The following table summarizes the mean nearest-neighbour distance, formation energy, density of states near the Fermi level and band gap of 17 crystals that contain lithium, as calculated with VASP 6.6.1 at the PBE level.

| crystal | mean nearest-neighbour distance (Å) | formation energy (eV/atom) | DOS within 0.2 eV of the Fermi level (states/eV per atom) | band gap (eV) |
|---|---|---|---|---|
| Li2ScTaTe4 (P2/m) | 2.8749 | -0.788 | 0.5 | 0.000 |
| LiPb2C4 (Amm2) | 1.8451 | 0.639 | 0.3 | 0.000 |
| LiMgSb (half-Heusler) | 2.7625 | -0.370 | 0.2 | 0.000 |
| Li3In2 (R-3m) | 2.8533 | -0.313 | 0.2 | 0.000 |
| LiLa2ZnIn2 (P-6m2) | 3.0403 | -0.386 | 1.1 | 0.000 |
| LiIn (Fd-3m) | 2.9868 | -0.273 | 0.2 | 0.000 |
| Li2NiAs2 (Cmcm) | 2.5269 | -0.466 | 0.3 | 0.000 |
| LiGa2Pt (Heusler) | 2.6758 | -0.616 | 0.2 | 0.000 |
| LiPt (CsCl type) | 2.5551 | -0.494 | 0.4 | 0.000 |
| LiAu (NiAs type) | 2.6885 | -0.416 | 0.3 | 0.000 |
| LiPbN (P4_2/mmc) | 2.1553 | 0.208 | 0.2 | 0.000 |
| LiAu2Sb2 (I4/mmm) | 2.9500 | -0.088 | 0.3 | 0.000 |
| Li3Ag3SbAs (P3m1) | 2.6739 | -0.322 | 0.1 | 0.000 |
| Li2VGaO4 (P2/m) | 2.0467 | -2.084 | 0.3 | 0.000 |
| LiAgSn (P6_3/mmc) | 2.8633 | -0.240 | 0.3 | 0.000 |
| LiAg (R-3m) | 2.7936 | -0.165 | 0.3 | 0.000 |
| Li2F (CdI2 type) | 2.0388 | -1.878 | 0.1 | 0.000 |

The formation energy ranges from -2.084 eV/atom for Li2VGaO4 to 0.639 eV/atom for LiPb2C4. Within this set, the formation energy and the mean nearest-neighbour distance appear to be unrelated.